**Crystals with the rock-salt structure: Debye temperature and band gap**

We calculated Debye temperature and band gap for 15 crystals with the rock-salt structure with WC, using GPAW, and put the results in the table below.

| crystal | elastic Debye temperature (K) | band gap (eV) |
|---|---|---|
| ScN | 910 | 0.000 |
| TaGe | 299 | 0.000 |
| AlP | 537 | 0.000 |
| TaC | 589 | 0.000 |
| CdO | 347 | 0.000 |
| InN | 499 | 0.000 |
| LaS | 311 | 0.000 |
| GaN | 755 | 0.414 |
| ZnO | 500 | 0.880 |
| SrTe | 210 | 1.585 |
| BaSe | 215 | 1.774 |
| BaO | 310 | 1.855 |
| BaS | 256 | 1.972 |
| LiI | 209 | 4.310 |
| LiBr | 280 | 4.927 |

The highest Debye temperature in the table belongs to ScN, at 910 K, and the lowest to LiI, at 209 K. Crystals with a larger band gap mostly have a lower Debye temperature. It doesn't hold for ZnO compared with TaGe. Its band gap is larger (0.880 eV against 0.000 eV), yet its Debye temperature, at 500 K, is higher than that of TaGe, at 299 K. Likewise, for GaN and CdO the band gap is larger for GaN (0.414 eV vs. 0.000 eV), while the Debye temperature of GaN is higher, 755 K against 347 K.